The following table gives calculated density and mean nearest-neighbour distance for 17 crystals of two elements. The calculations used EAM as implemented in LAMMPS 22 Jul 2025. The mean atomic mass is determined by the formula and is independent of the calculations.

| crystal | density (g/cm³) | mean atomic mass (u) | mean nearest-neighbour distance (Å) |
|---|---|---|---|
| AgAu7 (Pmmm) | 18.25 | 185.83 | 2.864 |
| AlCu (P4/nmm) | 5.43 | 45.26 | 2.552 |
| TaW3 (Fm-3m) | 18.69 | 183.12 | 2.765 |
| Zr2Pd (I4/mmm) | 7.61 | 96.29 | 2.965 |
| WMo7 (P2/m) | 11.32 | 106.94 | 2.729 |
| TiAu (Pmma) | 11.34 | 122.42 | 2.932 |
| NiW4 (Fmmm) | 17.31 | 158.81 | 2.654 |
| AuMo3 (Fm-3m) | 12.26 | 121.21 | 2.773 |
| Al4Cu (R-3m) | 3.62 | 34.29 | 2.750 |
| Ni2Au (C2/m) | 13.25 | 104.79 | 2.598 |
| WMo3 (P4/mmm) | 12.43 | 117.92 | 2.733 |
| Al7Cu (P-6m2) | 3.22 | 31.55 | 2.769 |
| Mg5Al3 (Amm2) | 2.08 | 25.31 | 2.969 |
| Zr2Ag (Cmmm) | 7.51 | 96.77 | 3.078 |
| Co2Ni (I4/mcm) | 8.32 | 58.85 | 2.328 |
| Al4Ag (I4/mmm) | 4.31 | 43.16 | 2.856 |
| Cu3Pb (R-3m) | 10.90 | 99.46 | 2.604 |

Knowing the density of one of these crystals gives little indication of its mean nearest-neighbour distance. The mean nearest-neighbour distance is largest for Zr2Ag, with 3.078 Å, and smallest for Co2Ni, with 2.328 Å.